We calculated the band gaps for 11 crystals of space group P6_3mc using PBE0@PBE in GPAW, and the results are gathered in the table. Be aware that the structures were not relaxed with the same method. The relaxation was done earlier with PBE. Unlike the other columns, the mean atomic mass comes from the formula alone and needs no calculation.

| crystal | mean atomic mass (u) | band gap (eV) |
|---|---|---|
| Cd3Te2Se | 111.90 | 1.6 |
| Zn3Te2Se | 88.39 | 2.0 |
| HfC | 95.25 | 2.1 |
| SiSnC2 | 42.70 | 3.1 |
| Zn2SeS | 60.45 | 3.1 |
| MgTe | 75.95 | 3.8 |
| MgSe | 51.64 | 4.1 |
| CdHClO | 41.22 | 4.6 |
| MgS | 28.18 | 5.1 |
| Sr3GaPO7 | 39.63 | 5.4 |
| MgO | 20.15 | 5.8 |

The mean atomic mass mostly runs against the band gap. Crystals whose band gap is larger generally show a lower mean atomic mass. A case that breaks the pattern is MgTe. Its band gap of 3.8 eV is larger than the 3.1 eV of SiSnC2, and yet its mean atomic mass, at 75.95 u, is higher than the 42.70 u of SiSnC2.

For the 3 entries that contain oxygen, the band gap averages 5.3 eV. For all other entries the average is 3.1 eV. In MgO 5.8 eV, MgS 5.1 eV, MgSe 4.1 eV, MgTe 3.8 eV, a single element moves down its group from one entry to the next, and each step brings a drop in the band gap.